### Table: net spin moments per atom of crystals of three elements

We calculated net spin moments per atom for 19 crystals of three elements. The method was SCAN and the program was VASP 6.6.1. The results are collected in the table below. The atomic positions and cell shapes had already been relaxed with PBEsol. The present calculations start from those structures. The mean atomic mass follows from the formula alone. No calculation of the crystal is needed for it.

<table>
<tr><th>crystal</th><th>structure</th><th>mean atomic mass (u)</th><th>net moment per atom (μB)</th></tr>
<tr><td>TiMnO3</td><td>R-3</td><td>30</td><td>0.000</td></tr>
<tr><td>GaFe3O6</td><td>R3</td><td>33</td><td>1.355</td></tr>
<tr><td>ZnCoO2</td><td>P3m1</td><td>39</td><td>0.750</td></tr>
<tr><td>ZnCoO2</td><td>R-3m</td><td>39</td><td>0.750</td></tr>
<tr><td>VWO5</td><td>Amm2</td><td>45</td><td>0.126</td></tr>
<tr><td>SrRuO3</td><td>cubic perovskite</td><td>47</td><td>0.400</td></tr>
<tr><td>AlFeCo2</td><td>Heusler</td><td>50</td><td>1.249</td></tr>
<tr><td>MnWO4</td><td>P2/c</td><td>50</td><td>0.833</td></tr>
<tr><td>Mn2FeCo</td><td>P4/mmm</td><td>56</td><td>1.797</td></tr>
<tr><td>ZnCo2Ge</td><td>Heusler</td><td>64</td><td>0.264</td></tr>
<tr><td>MnCrAs2</td><td>Pmc2_1</td><td>64</td><td>1.118</td></tr>
<tr><td>CrFeAs2</td><td>Pmc2_1</td><td>64</td><td>0.935</td></tr>
<tr><td>HfFe6Ge6</td><td>P6/mmm</td><td>73</td><td>1.031</td></tr>
<tr><td>AgRu3Si2</td><td>P6/mmm</td><td>78</td><td>0.478</td></tr>
<tr><td>Co2RhRu</td><td>P3m1</td><td>80</td><td>0.874</td></tr>
<tr><td>In2CoCu</td><td>P-6m2</td><td>88</td><td>0.336</td></tr>
<tr><td>TaVSe5</td><td>P2/m</td><td>90</td><td>0.097</td></tr>
<tr><td>MnPtSb</td><td>P4/nmm</td><td>124</td><td>1.359</td></tr>
<tr><td>VPtTe4</td><td>P-3m1</td><td>126</td><td>0.288</td></tr>
</table>

The net spin moment per atom and the mean atomic mass show no clear relation in this table. Averaged over the 5 crystals that contain iron, the net spin moment per atom is 1.273 μB. Averaged over all other crystals, it is 0.548 μB. The net spin moment per atom is largest for Mn2FeCo (1.797 μB) and smallest for TiMnO3 (0.000 μB).